Calculations with SevenNet-l3i5 in SevenNet gave the longitudinal speed of sound, Poisson's ratio, Debye temperature and lattice parameter a of 12 crystals of space group Cmmm that contain oxygen shown in the table.

```
crystal    longitudinal speed of sound (km/s)  Poisson's ratio  elastic Debye temperature (K)  a (Å)
Zn2SeO                                    4.4           0.3601                          262.0  8.259
IrRuO4                                    6.3           0.3686                          431.4  6.453
TaNbO4                                    6.4           0.3580                          438.1  7.039
ZrNb3O8                                   7.0           0.3996                          438.9  7.174
ZrTeO4                                    6.6           0.3198                          466.4  7.028
BaSrHf2O6                                 6.0           0.2467                          469.9  8.314
ScTaO4                                    6.9           0.3032                          528.1  6.721
ZrGeO4                                    7.8           0.2917                          624.3  6.620
HfSiO4                                    7.6           0.2755                          639.6  6.404
Mg3ZnO4                                   7.8           0.2681                          682.5  6.044
ZrSiO4                                    9.2           0.2904                          758.4  6.483
TiSiO4                                    9.8           0.2488                          892.6  6.288
```

Among the crystals listed, Poisson's ratio is highest for ZrNb3O8 and lowest for BaSrHf2O6, with 0.3996 and 0.2467 respectively. Crystals with a higher Debye temperature tend to have a lower Poisson's ratio.

ZrSiO4 and BaSrHf2O6 do not follow this tendency. The Debye temperature of ZrSiO4 is higher (758.4 K vs. 469.9 K), yet its Poisson's ratio is higher than that of BaSrHf2O6 (0.2904 vs. 0.2467). In the series TiSiO4 0.2488, ZrSiO4 0.2904, HfSiO4 0.2755, one element is replaced by the next heavier member of its group. Poisson's ratio does not change monotonically.